Table of band gap, ionisation energy and electron affinity, films that contain indium

The table lists the band gap, ionisation energy and electron affinity of 6 films that contain indium, calculated with SCAN in VASP. The structures used here were first relaxed with PBE.

| crystal | crystal structure | film | band gap (eV) | ionisation energy (eV) | electron affinity (eV) |
|---|---|---|---|---|---|
| Al2InAs3(010) | Imm2 | 12.4 Å | 1.12 | 5.4 | 4.23 |
| GaIn4As5(100) | Imm2 | 8.6 Å | 1.02 | 5.1 | 4.09 |
| Ga2In3Sb2As3(11-20) | R3m | 8.8 Å | 0.89 | 4.9 | 4.05 |
| AlInBiSb(11-20) | R3m | 9.2 Å | 0.73 | 4.7 | 3.96 |
| GaInAsP(11-20) | R3m | 8.3 Å | 1.37 | 5.3 | 3.93 |
| AlInSbAs(11-20) | R3m | 4.4 Å | 1.66 | 5.3 | 3.68 |

Where the ionisation energy is higher, the band gap is usually larger too. One case against the trend: for Al2InAs3(010) the ionisation energy is 5.4 eV and the band gap is 1.12 eV, for AlInSbAs(11-20) the ionisation energy is 5.3 eV and the band gap is 1.66 eV. The higher ionisation energy here comes with the smaller band gap. Of all entries, AlInSbAs(11-20) shows the largest band gap (1.66 eV) and AlInBiSb(11-20) the smallest band gap (0.73 eV).